**Shear modulus, Poisson's ratio and volume per atom for a set of crystals of space group P6_3/mmc**

For 11 crystals of space group P6_3/mmc, the table gives shear modulus, Poisson's ratio and volume per atom as calculated with PET-OMat-S in UPET.

| crystal | shear modulus (GPa) | Poisson's ratio | volume per atom (Å³) |
|---|---|---|---|
| RbTaBr3 | 7.31 | 0.30 | 31.60 |
| LaZn3SiPb | 10.98 | 0.41 | 21.82 |
| Sc2BiP | 30.50 | 0.32 | 22.55 |
| Na2SnPb | 3.89 | 0.42 | 31.07 |
| Li2S | 24.46 | 0.24 | 15.70 |
| TaMoN2 | 240.79 | 0.22 | 10.50 |
| GdCrGe3 | 44.56 | 0.30 | 18.50 |
| Ac3Si | 7.45 | 0.41 | 34.25 |
| YCrGe3 | 14.59 | 0.44 | 18.25 |
| GaN | 77.98 | 0.25 | 11.62 |
| YGaAu | 41.24 | 0.29 | 21.11 |

As a rule, where the shear modulus is higher, the Poisson's ratio is lower. One exception is GdCrGe3. Its shear modulus is higher than that of Li2S, 44.56 GPa against 24.46 GPa, but its Poisson's ratio is higher, 0.30 against 0.24.